**Elastic constant C11, lattice parameter a, Poisson's ratio and density of crystals of space group Im-3**

The table below lists the elastic constant C11, lattice parameter a, Poisson's ratio and density of 7 crystals of space group Im-3, all calculated with SevenNet-0 in SevenNet 0.13.0.

\begin{tabular}{lrrrr}
\hline
crystal & C11 (GPa) & a (Å) & Poisson's ratio & density (g/cm³) \\
\hline
PdSb3 & 87.29 & 9.527 & 0.41 & 7.25 \\
RhSb3 & 127.47 & 9.377 & 0.39 & 7.54 \\
NiSb3 & 105.95 & 9.229 & 0.40 & 7.17 \\
FeSb3 & 125.12 & 9.139 & 0.38 & 7.33 \\
CoSb3 & 119.68 & 9.130 & 0.39 & 7.40 \\
TaAl12 & 115.45 & 7.601 & 0.37 & 3.82 \\
TiAl12 & 102.40 & 7.575 & 0.37 & 2.84 \\
\hline
\end{tabular}

Most crystals with a higher density also show a higher elastic constant C11, but this holds as a tendency rather than a rule. Compare PdSb3 with TaAl12. Although PdSb3 has a higher density (7.25 g/cm³ versus 3.82 g/cm³), its elastic constant C11 is lower (87.29 GPa versus 115.45 GPa).